This table records the band gap and effective electron mass obtained for 11 crystals that contain bismuth. All values were calculated with PBE+D3(BJ) in GPAW 26.7.0.

```
crystal,structure,band gap (eV),electron mass (mₑ)
Bi2Sb2Te2SeS3,Cm,0.335,0.156
Bi4TeSe2S3,P2/m,0.423,0.161
Bi2SeS2,Pm,0.460,0.174
AuBiBr4,Cmmm,0.515,0.320
Cu2BiSbO4,P2_1/m,0.539,0.849
BiSe2,C2/m,0.582,0.214
CuBiCl4,C2/m,0.649,0.697
BiSbSe2I2,Pmc2_1,1.383,0.263
BiSbSe2Cl2,P2_1/m,1.390,0.309
Nb2BiSbCl16,C2,1.541,2.343
YBiI6,R3,2.804,2.005
```

At 2.804 eV, YBiI6 showed the largest band gap of the table. Bi2Sb2Te2SeS3 showed the smallest band gap, at 0.335 eV. Crystals with a larger band gap mostly had a larger effective electron mass as well. BiSbSe2I2 was an exception when compared with Cu2BiSbO4. Its band gap was larger, 1.383 eV against 0.539 eV, and yet its effective electron mass was smaller, 0.263 mₑ against 0.849 mₑ.